All of the numbers in the following table come from calculations with PBEsol, run in the unnamed code. They give the distance to the site's neighbours, change in volume per atom and maximum gap near the Fermi level of 11 point defects in crystals that contain indium.

\begin{tabular}{lrrrrr}
\hline
crystal & crystal structure & defect & mean distance to neighbours (Å) & change in volume (\%) & max. gap near the Fermi level (eV) \\
\hline
ScGa2InO6 & R3 & Al-doped, cell of 40 atoms & 1.977 & -1.769 & 2.759 \\
Al2GaInO6 & R3 & Sn-doped, cell of 40 atoms & 2.086 & 3.888 & 2.569 \\
ScInN2 & P3m1 & 11.1\% Ti & 1.936 & -1.211 & 1.617 \\
TaInO4 & P2/c & Ir-doped, cell of 24 atoms & 1.970 & -0.525 & 1.585 \\
In2SeS2 & I4\_1md & Po-doped, cell of 40 atoms & 2.879 & 1.907 & 1.409 \\
Mg2InSbN4 & Pmn2\_1 & Ga-doped, cell of 64 atoms & 1.979 & 0.058 & 1.007 \\
ZnIn2Se4 & I-4 & 25\% Cd, +0.75\% biaxial strain in the (001) plane & 2.620 & -1.547 & 0.934 \\
In2O3 & Ia-3 & Sn-doped, cell of 40 atoms & 2.104 & 0.585 & 0.913 \\
GaInP2 & P-4m2 & Pb-doped, cell of 32 atoms & 2.662 & 1.499 & 0.577 \\
InP & wurtzite & Hg-doped, cell of 48 atoms & 2.526 & -0.192 & 0.568 \\
Na2In3AgS6 & C2/m & As-doped, cell of 36 atoms & 2.771 & 0.851 & 0.552 \\
\hline
\end{tabular}

In most cases, the crystal with the larger distance to the site's neighbours of a pair is also the one whose maximum gap near the Fermi level is smaller, so one property tends to fall as the other rises. An exception can be found in Po-doped In2SeS2 and Hg-doped InP. With 2.879 Å, Po-doped In2SeS2 has a larger distance to the site's neighbours than Hg-doped InP with 2.526 Å, yet its maximum gap near the Fermi level (1.409 eV) is larger than the maximum gap near the Fermi level of Hg-doped InP (0.568 eV). If we sort the table by maximum gap near the Fermi level, Al-doped ScGa2InO6 comes out on top with 2.759 eV, and As-doped Na2In3AgS6 sits at the bottom with 0.552 eV. If we separate the crystals that contain oxygen from the others, we find a mean maximum gap near the Fermi level of 1.956 eV for these 4 and 0.952 eV for the remaining ones. The distance to the site's neighbours of Al-doped ScGa2InO6 (1.977 Å) is almost equal to that of Ga-doped Mg2InSbN4 (1.979 Å), and yet their values of maximum gap near the Fermi level are clearly apart: 2.759 eV for Al-doped ScGa2InO6 and 1.007 eV for Ga-doped Mg2InSbN4.